### Results for crystals of the WC type: maximum atomic spin moment and Fermi velocity

The table below lists the maximum atomic spin moment and Fermi velocity of 6 crystals of the WC type, calculated with LDA in GPAW 26.7.0. Structural relaxation was carried out separately, using PBEsol, before the properties were calculated. The mean atomic mass in the table is not a calculated result but follows directly from the chemical formula.

```
crystal  max. spin moment of an atom (μB)  mean atomic mass (u)  mean Fermi velocity (×10⁵ m/s)
HfV                                 0.776                114.72                            2.23
HfCr                                1.824                115.24                            2.83
CoAg                                1.683                 83.40                            2.74
CoCu                                1.442                 61.24                            2.93
NiAg                                0.203                 83.28                            3.05
CoPt                                1.857                127.01                            3.60
```

On the whole, the maximum atomic spin moment tends to rise with the mean atomic mass. For HfV and CoAg the pattern is reversed: HfV has the higher mean atomic mass (114.72 u vs 83.40 u) but the smaller maximum atomic spin moment (0.776 μB vs 1.683 μB). A near-identical mean atomic mass, 114.72 u for HfV and 115.24 u for HfCr, does not bring a similar maximum atomic spin moment. The values are 0.776 μB and 1.824 μB.